# Band gap and maximum atomic spin moment of films with (110) faces from calculation

This table holds calculated values, not measured ones: the band gap and maximum atomic spin moment of 6 films with (110) faces, obtained with r2SCAN+rVV10 in the unnamed plane-wave code. The crystal structures used here had already been relaxed with r2SCAN.

\begin{tabular}{lrrrr}
\hline
crystal & crystal structure & film & band gap (eV) & max. spin moment of an atom (μB) \\
\hline
TaCrO4(110) & I4\_1md & 9.3 Å & 1.8 & 2.372 \\
NbVO4(110) & I4\_1md & 9.4 Å & 0.4 & 1.462 \\
TiAlAg2(110) & P4/mmm & 4.2 Å & 0.0 & 1.348 \\
FeAsSe(110) & P2\_1/c & 11.8 Å & 0.0 & 2.780 \\
Al5CoRu4(110) & P4/mmm & 4.2 Å & 0.0 & 1.809 \\
Ba2FeBiO6(110) & Fm-3m & 11.7 Å & 0.0 & 2.871 \\
\hline
\end{tabular}

There is no clear tendency linking the band gaps and the maximum atomic spin moments of these crystals. The maximum atomic spin moment ranges from 1.348 μB for TiAlAg2(110) to 2.871 μB for Ba2FeBiO6(110).